Crystals that contain strontium: band gaps

For 9 crystals that contain strontium, the band gaps were calculated with PBE using FLEUR, and the results are given below. The crystal structures had been relaxed with PBEsol before these calculations. The mean atomic mass required no calculation. It was determined from the formula of each crystal.

```
crystal      structure  band gap (eV)  mean atomic mass (u)
SrI2          fluorite           3.07                   114
Sr3Ag       Cu3Au type           0.00                    93
SrScSi2Sn2        Amm2           0.00                    71
SrHfO3          P4/mbm           3.77                    63
Sr3PN            Pm-3m           0.47                    62
SrTaSbO6         F-43m           3.03                    54
SrSc2PbO6       P4/mmm           0.00                    48
Sr2MnFeO6       P4/mmm           0.00                    38
SrSc2ZrO6       P4/mmm           1.41                    36
```

A similar mean atomic mass did not mean a similar band gap: SrHfO3 and Sr3PN had 63 u and 62 u, yet 3.77 eV and 0.47 eV. No clear relation between mean atomic mass and band gap was seen in this table. Band gaps calculated with PBE are usually smaller than measured ones.